# Results for point defects in crystals that contain lead: distance to the site's neighbours and change in volume per atom

The table lists the distance to the site's neighbours and change in volume per atom of 18 point defects in crystals that contain lead, calculated with PET-MAD-S 1.6 in UPET.

| crystal | crystal structure | defect | mean distance to neighbours (Å) | change in volume (%) |
|---|---|---|---|---|
| Sn2Pb3SeS4 | Cm | Sb-doped, cell of 30 atoms | 2.890 | 1.9 |
| ZnPbO2 | P4/nmm | 12.5% Al, +2% biaxial strain in the (001) plane | 1.862 | 0.9 |
| SiPbS3 | R3c | 12.5% Bi | 2.560 | 0.5 |
| PbS | I4/mmm | 12.5% Sb, −0.5% biaxial strain in the (001) plane | 2.941 | 0.4 |
| Pb2SeS | R-3m | 14.3% P, +1.5% biaxial strain in the (0001) plane | 2.924 | -0.1 |
| Pb3SeS2 | C2/m | 5.56% Bi | 2.925 | -0.1 |
| La6SnPb | P4/mmm | 4.17% Ca | 3.620 | -0.4 |
| MgPb2 | P-6m2 | 25% Au | 3.267 | -0.5 |
| CdPb4SeS4 | Cm | 12.5% P | 2.861 | -0.5 |
| MgAu2Sn2Pb | R3m | 7.14% Ge | 2.686 | -0.7 |
| NbPb2 | P6_222 | 16.7% Mo | 3.129 | -0.8 |
| Si5Pb | P3m1 | Sb-doped, cell of 24 atoms | 2.578 | -1.0 |
| PbSe2 | I4/mcm | Sb-doped, cell of 24 atoms | 3.082 | -1.3 |
| SnPb4SeS4 | R3m | 25% Sb | 2.887 | -2.2 |
| Si5Sn2Pb | Cm | P-doped, cell of 32 atoms | 2.430 | -2.8 |
| Ag5Pb2O6 | P-31m | 16.7% As | 1.888 | -2.9 |
| CdPbF4 | R-3m | 25% Ga | 2.275 | -3.2 |
| Pb5Se2S3 | R-3m | 20% Ag | 2.801 | -7.1 |

La6SnPb with 4.17% Ca has the largest distance to the site's neighbours in the table, at 3.620 Å, and ZnPbO2 with 12.5% Al the smallest, at 1.862 Å. Sorting by distance to the site's neighbours leaves the change in volume per atom without a recognizable pattern. A close match in distance to the site's neighbours (1.862 Å for ZnPbO2 with 12.5% Al, 1.888 Å for Ag5Pb2O6 with 16.7% As) comes with a clear difference in change in volume per atom (0.9 % for ZnPbO2 with 12.5% Al, -2.9 % for Ag5Pb2O6 with 16.7% As).